### Comparison of band gap and effective electron mass across crystals of space group P-3m1

The values of band gap and effective electron mass shown here for 10 crystals of space group P-3m1 come from LDA calculations carried out in SIESTA 5.4.2. Before these calculations, all structures had been relaxed using PBE. The column for mean atomic mass is derived from the formula alone and is not a calculated result.

```
crystal	mean atomic mass (u)	band gap (eV)	electron mass (mₑ)
ScAl3O6	22.19	3.93	1.9
Al2InN3	35.13	2.10	0.4
CsAu3S2	131.32	2.40	0.4
Rb2Al2Bi2O7	58.07	3.03	0.7
ScInN2	46.95	0.58	0.3
NaLiAg2Te2	83.48	0.42	0.1
HgSnPb4S6	111.70	0.37	0.2
Zn2NiO3	39.57	0.40	0.2
CsLi3S2	36.31	2.47	0.4
NaLiCu2Te2	68.70	0.74	0.1
```

Of all the entries, ScAl3O6 comes out with the largest band gap (3.93 eV) and HgSnPb4S6 with the smallest band gap (0.37 eV). On the whole, crystals with a larger band gap also have a larger effective electron mass, though the trend is not strict. Comparing NaLiAg2Te2 and HgSnPb4S6 shows an exception. The band gap is larger for NaLiAg2Te2 (0.42 eV) than for HgSnPb4S6 (0.37 eV). The effective electron mass, however, is smaller for NaLiAg2Te2 (0.1 mₑ) than for HgSnPb4S6 (0.2 mₑ). The 3 crystals that contain aluminium have a mean band gap of 3.02 eV, compared with 1.05 eV for the rest.